The table lists the surface energy and mean nearest-neighbour distance of 9 films with (100) faces that contain phosphorus, calculated with MACE-MPA-0 in MACE.

```
crystal         crystal structure    film  surface energy (J/m²)  mean nearest-neighbour distance (Å)
Mo2AsP(100)                Pmn2_1   6.6 Å                  1.722                                 2.41
MnRuP2(100)                Pmn2_1   7.4 Å                  1.506                                 2.26
MoP2(100)                    C2/m   7.4 Å                  1.497                                 2.44
LuCoCuP2(100)               I-4m2   5.6 Å                  1.347                                 2.35
ThNi2P2(100)               P4/nmm   4.1 Å                  1.144                                 2.39
CaNiAgP2(100)               I-4m2   4.0 Å                  0.693                                 2.46
SrSnP(100)                 P4/nmm  10.8 Å                  0.646                                 2.65
KNi2Sb2P2(100)               Immm   9.4 Å                  0.580                                 2.47
GaIn2As2P(100)               Imm2   8.4 Å                  0.478                                 2.48
```

For SrSnP(100) the mean nearest-neighbour distance is 2.65 Å, the largest mean nearest-neighbour distance listed. For MnRuP2(100) it is 2.26 Å, the smallest mean nearest-neighbour distance listed. A higher surface energy mostly goes with a smaller mean nearest-neighbour distance in this table. Compare Mo2AsP(100) and LuCoCuP2(100): surface energy 1.722 J/m² against 1.347 J/m², mean nearest-neighbour distance 2.41 Å against 2.35 Å. Despite the higher surface energy, Mo2AsP(100) has the larger mean nearest-neighbour distance.